## Status of the density, formation energy and volume per atom calculations for crystals that contain hafnium

In this round I calculated density, formation energy and volume per atom for 15 crystals that contain hafnium using VASP 6.6.1 with PBEsol, and I list the values here. The mean atomic mass column is taken from the formulas and not from any of the runs.

```
crystal        structure  density (g/cm³)  formation energy (eV/atom)  volume per atom (Å³)  mean atomic mass (u)
HfVO4               R-3m              8.4                     -2.8398                   9.6                    49
HfTiN                 Pm              9.8                     -1.4204                  13.5                    80
KHfTiBiO6          F-43m              7.5                     -2.5507                  12.6                    57
Hf3Al5              Pmmm              7.9                     -0.4044                  17.6                    84
Hf2N2O              C2/m             11.5                     -2.3400                  11.6                    80
Ba4Zr2HfPbO12     I4/mmm              7.4                     -3.0484                  14.8                    65
HfTa2C3           P2_1/m             14.1                     -0.8272                  11.3                    96
HfNbW2O8            Pmmm              9.2                     -2.4310                  11.6                    64
Hf2AlRu3           P-3m1             12.4                     -0.7746                  15.4                   115
CaHfFe4            F-43m              8.7                      0.0169                  14.0                    74
ZrHf2TiO8            R3m              8.4                     -3.4057                  10.3                    52
KLuHf2O6            Pmm2              8.2                     -3.3129                  13.5                    67
HfTi3Se8            C2/m              6.1                     -1.0537                  21.6                    79
HfSe2           fluorite              8.3                     -0.9614                  22.5                   112
BaSrZrHfO6      P4_2/mmc              6.9                     -3.4270                  14.2                    59
```

Among these results, BaSrZrHfO6 has the lowest formation energy (-3.4270 eV/atom) and CaHfFe4 the highest formation energy (0.0169 eV/atom). As far as I can see, the formation energy tends to follow the mean atomic mass: where the mean atomic mass is higher, the formation energy is usually higher too.

The trend does not hold for HfSe2 and CaHfFe4. Although the mean atomic mass of HfSe2 is higher (112 u compared with 74 u), its formation energy of -0.9614 eV/atom is lower than the 0.0169 eV/atom of CaHfFe4. I also found KLuHf2O6 and KHfTiBiO6 to go against the trend. The mean atomic mass of KLuHf2O6 is higher, at 67 u compared with 57 u for KHfTiBiO6, but its formation energy is lower, at -3.3129 eV/atom against -2.5507 eV/atom. Among the crystals that contain oxygen, 8 in all, the formation energy averages -2.9194 eV/atom, against -0.7750 eV/atom for the others.